What follows are 9 crystals that contain cadmium with their density, elastic constant C11 and maximum zone-centre phonon frequency without LO shift. Every value comes from our own SevenNet-0 calculations in SevenNet.

| crystal | density (g/cm³) | C11 (GPa) | max. phonon at Γ, no LO shift (cm⁻¹) |
|---|---|---|---|
| LaCeCd3Pb3 (P-4m2) | 9.14 | 65.74 | 94 |
| HfCd2SnO6 (R3) | 7.88 | 271.31 | 690 |
| Ba3CdSb2O9 (P-3m1) | 6.71 | 195.49 | 708 |
| CdO (wurtzite) | 6.26 | 115.96 | 419 |
| Cd2TeSe (P3m1) | 5.40 | 45.98 | 158 |
| CdSe (wurtzite) | 5.30 | 61.98 | 167 |
| Zn2CdHgS4 (P3m1) | 5.10 | 81.07 | 297 |
| Cd2AsI (P3m1) | 4.88 | 45.43 | 196 |
| LiMg2Cd3O8 (R3m) | 4.69 | 119.27 | 510 |

Where the elastic constant C11 is higher, the maximum zone-centre phonon frequency without LO shift is usually higher too. Take LaCeCd3Pb3 (elastic constant C11 65.74 GPa, maximum zone-centre phonon frequency without LO shift 94 cm⁻¹) and Cd2AsI (elastic constant C11 45.43 GPa, maximum zone-centre phonon frequency without LO shift 196 cm⁻¹). The first has the higher elastic constant C11, but its maximum zone-centre phonon frequency without LO shift is lower, which goes against the trend.